# Net spin moment per atom, mean nearest-neighbour distance and density of crystals of three elements

Here are 11 crystals of three elements, with their net spin moment per atom, mean nearest-neighbour distance and density as calculated with rev-vdW-DF2 using VASP. No calculation was needed for the mean atomic mass, which the formula determines.

```
crystal             net moment per atom (μB)  mean atomic mass (u)  mean nearest-neighbour distance (Å)  density (g/cm³)
CrClO (P2/c)                             0.0                 34.48                               2.0833            3.676
Mn2Ge2O5 (P-3m1)                         0.6                 37.24                               2.0403            5.271
CuAs2O4 (P4_2/mbc)                       0.1                 39.63                               1.8393            4.399
NbFeS4 (P-6m2)                           0.2                 46.17                               2.3749            4.362
CdFeO2 (P4/mmm)                          0.8                 50.06                               2.0704            7.077
CrAsSe4 (P2/m)                           0.3                 73.80                               2.4920            5.752
VWSe4 (P-6m2)                            0.1                 91.78                               2.5180            7.499
Eu2ZnSe3 (I4/mmm)                        2.3                101.04                               2.9287            6.453
CoCuTe3 (C2/m)                           0.1                101.06                               2.5811            7.621
TiCrTe4 (C2/m)                           0.4                101.71                               2.7151            6.501
CoSb2Te4 (R-3m)                          0.1                116.12                               2.8398            7.017
```

By and large, the higher the mean atomic mass, the higher the density. Not every pair fits. With a mean atomic mass of 101.04 u, Eu2ZnSe3 is ahead of CdFeO2 at 50.06 u, but its density of 6.453 g/cm³ is lower than the 7.077 g/cm³ of CdFeO2. Although the atoms of Eu2ZnSe3 are heavier, it is the less dense of the two, because they take up more room: 26.001 Å³ per atom against 11.748 Å³ for CdFeO2.